For 10 films that contain zinc, we calculated the mean nearest-neighbour distance, work function and surface energy with PBEsol in VASP, and the results are listed in the table.

| crystal | crystal structure | film | mean nearest-neighbour distance (Å) | work function (eV) | surface energy (J/m²) |
|---|---|---|---|---|---|
| Ca2ZnAg(010) | Amm2 | 6.1 Å | 2.8582 | 3.3 | 0.75 |
| TiZn3(111) | Cu3Au type | 4.5 Å | 2.5709 | 4.5 | 1.44 |
| Na6ZnGe2(010) | C2/m | 7.8 Å | 2.7723 | 3.1 | 0.47 |
| Zr4ZnPt(100) | C2/m | 5.4 Å | 2.7534 | 3.7 | 2.16 |
| ZnCdNiSn(11-20) | P3m1 | 6.3 Å | 2.4903 | 4.4 | 0.96 |
| ZnAlPd(110) | half-Heusler | 4.1 Å | 2.4773 | 4.3 | 1.20 |
| ZnCdPt2(110) | P4/mmm | 4.1 Å | 2.6896 | 4.8 | 1.59 |
| EuZn3(110) | Fm-3m | 7.0 Å | 2.7628 | 3.4 | 0.92 |
| NaZnSb(100) | P4/nmm | 6.6 Å | 2.8070 | 3.5 | 0.45 |
| MgZnCdO3(100) | P2_1/m | 11.0 Å | 2.0878 | 5.0 | 1.83 |

Of all the crystals listed, MgZnCdO3(100) has the largest work function (5.0 eV) and Na6ZnGe2(010) the smallest (3.1 eV). Compare work function and mean nearest-neighbour distance and you find that the larger the work function, the smaller the mean nearest-neighbour distance, in most but not all cases. A counterexample is ZnCdPt2(110), which has a larger work function than ZnAlPd(110) (4.8 eV against 4.3 eV) and still a mean nearest-neighbour distance that is larger (2.6896 Å against 2.4773 Å). The 3 crystals that contain cadmium have a mean work function of 4.7 eV. For the others the mean is 3.7 eV.